Exercise: work function and density of states near the Fermi level for a set of films with (110) faces

The table below lists the work function and density of states near the Fermi level of 16 films with (110) faces, all calculated with RPBE in VASP 6.6.1. The crystal structures had been relaxed beforehand with PBEsol.

| crystal | crystal structure | film | work function (eV) | DOS within 0.2 eV of the Fermi level (states/eV per atom) |
|---|---|---|---|---|
| LaAu(110) | CsCl type | 10.5 Å | 2.68 | 0.97 |
| TaC(110) | rock salt | 11.0 Å | 3.89 | 0.36 |
| TiAlCoRh(110) | P4mm | 6.4 Å | 4.53 | 0.53 |
| Al2CoNi(110) | P4/mmm | 4.0 Å | 4.62 | 0.82 |
| NiPtSi2(110) | P4mm | 9.2 Å | 4.68 | 0.23 |
| FeNi(110) | P4/mmm | 8.7 Å | 4.43 | 0.84 |
| LiGa4CdIr2(110) | – | 8 Å, Cd at the surface | 3.98 | 0.42 |
| LiGa4AgIr2(110) | – | 8 Å, Ag at the surface | 4.40 | 0.44 |
| SrZn2Ag(110) | P4/mmm | 9.7 Å | 2.83 | 0.56 |
| LiMgGa4Ir2(110) | – | 8 Å, Mg at the surface | 3.73 | 0.46 |
| Mg2CdAu(110) | Heusler | 7.1 Å | 3.89 | 0.38 |
| ZrTiS2(110) | P4mm | 7.4 Å | 2.98 | 0.74 |
| Al2CoIr(110) | Heusler | 8.3 Å | 4.81 | 0.61 |
| TiTaSi4(110) | F222 | 8.3 Å | 4.09 | 0.54 |
| CoCu2(110) | I4/mmm | 8.7 Å | 4.36 | 0.80 |
| CoNiPd2(110) | Pmm2 | 10.6 Å | 4.82 | 1.20 |

Setting the density of states near the Fermi level against the work function, we find no consistent pattern in these crystals. Splitting the table, the mean density of states near the Fermi level is 0.79 states/eV per atom for the 5 crystals that contain cobalt and 0.54 states/eV per atom for the remaining ones. At one end of the range of densities of states near the Fermi level stands CoNiPd2(110), with 1.20 states/eV per atom. At the other end is NiPtSi2(110), with 0.23 states/eV per atom.